## Calculated mean nearest-neighbour distance and density for crystals of space group Pmma

Here we have 10 crystals of space group Pmma, and the table gives their mean nearest-neighbour distance and density as we calculate them with r2SCAN in VASP 6.6.1. Unlike the other columns, the mean atomic mass follows from the formula rather than from the calculations. These calculations do not tell us whether all of these crystals can be made, and some of them exist only on paper.

| crystal | mean nearest-neighbour distance (Å) | mean atomic mass (u) | density (g/cm³) |
|---|---|---|---|
| TiPt | 2.7420 | 121.47 | 13.1 |
| SnSb | 3.0836 | 120.23 | 7.0 |
| HfPtSi2 | 2.5449 | 107.44 | 11.0 |
| ZrPtSi2 | 2.5506 | 85.62 | 8.6 |
| CoPd | 2.5948 | 82.68 | 10.4 |
| TiPtSi2 | 2.5262 | 74.78 | 8.4 |
| LaTiNO2 | 2.0822 | 46.56 | 6.3 |
| YZrNO2 | 2.0982 | 45.23 | 5.4 |
| SiGeO4 | 1.6398 | 27.45 | 2.4 |
| ScAl2GaO6 | 1.8765 | 26.46 | 4.7 |

If we compare any two crystals, the one with the higher mean atomic mass most often has the higher density as well. SnSb breaks this: its mean atomic mass is 120.23 u against 82.68 u for CoPd, so it has the higher mean atomic mass, yet its density of 7.0 g/cm³ is lower than the 10.4 g/cm³ of CoPd. SnSb has the heavier atoms, yet it is the less dense of the two. The reason is that its atoms take up more room, 28.45 Å³ per atom against 13.17 Å³ for CoPd. Density is mean atomic mass over volume per atom, so the extra volume outweighs the extra mass. The density increases all the way along this series, where only one element moves down its group: TiPtSi2 8.4 g/cm³, ZrPtSi2 8.6 g/cm³, HfPtSi2 11.0 g/cm³.